## Table of surface energy and mean nearest-neighbour distance for films that contain silicon

For 10 films that contain silicon, surface energy and mean nearest-neighbour distance were calculated with PET-OMat-S in UPET 0.3.1 and are given in the table.

```
crystal         crystal structure    film  surface energy (J/m²)  mean nearest-neighbour distance (Å)
TiSi2(001)                   Cmcm   7.2 Å                   1.66                                2.475
WSiGe(110)                   I4mm   7.0 Å                   1.74                                2.591
Ta2NbSi6(001)                C222  19.8 Å                   2.01                                2.578
Si2PbC3(11-20)               P3m1   4.9 Å                   1.41                                1.861
ScHfSi(10-10)            P6_3/mmc   4.0 Å                   1.34                                2.751
SiO2(0001)                 P3_221   9.2 Å                   2.24                                1.599
TiCoSi(100)                  Pnma   6.1 Å                   2.50                                2.309
CoSi(110)               CsCl type  13.8 Å                   0.82                                2.366
Si2GeC(100)                Pmn2_1  10.2 Å                   0.97                                2.007
TiSiC2(11-20)              P6_3mc   4.8 Å                   1.80                                1.874
```

In mean nearest-neighbour distance, the table spanned 1.599 Å (SiO2(0001)) to 2.751 Å (ScHfSi(10-10)). Across these crystals, the surface energy showed no clear dependence on the mean nearest-neighbour distance.